## Results for crystals that contain copper: maximum atomic spin moments

The table lists the maximum atomic spin moments of 11 crystals that contain copper, calculated with r2SCAN in VASP. Relaxed structures from PBEsol served as input for the calculations reported here. The mean atomic mass listed in the table follows from the formula of each crystal rather than from the computed results.

| crystal | structure | max. spin moment of an atom (μB) | mean atomic mass (u) |
|---|---|---|---|
| MnCuSb | I-4m2 | 4.16 | 80.1 |
| Fe5Co6CuPt2 | P4mm | 3.00 | 77.6 |
| CoCuAg | P3m1 | 1.98 | 76.8 |
| ZrTiCu2 | P4mm | 1.01 | 66.5 |
| Co3NiCu4 | Pm | 1.91 | 61.2 |
| CoCu2SnS4 | Fmm2 | 2.19 | 54.1 |
| Al2Co5Cu | P3m1 | 1.92 | 51.5 |
| Mn3CuN | Pm-3m | 3.25 | 48.5 |
| MnAl2Cu | P4/mmm | 2.79 | 43.1 |
| CuCrO2 | R-3m | 2.88 | 36.9 |
| Cr2CuO3 | C2/m | 3.53 | 35.9 |

At the upper end of the range of maximum atomic spin moment lies MnCuSb with 4.16 μB. At the lower end lies ZrTiCu2 with 1.01 μB. The maximum atomic spin moment and the mean atomic mass appear to be unrelated for the crystals listed here. The 3 crystals that contain manganese have a mean maximum atomic spin moment of 3.40 μB, the remaining ones a mean of 2.30 μB.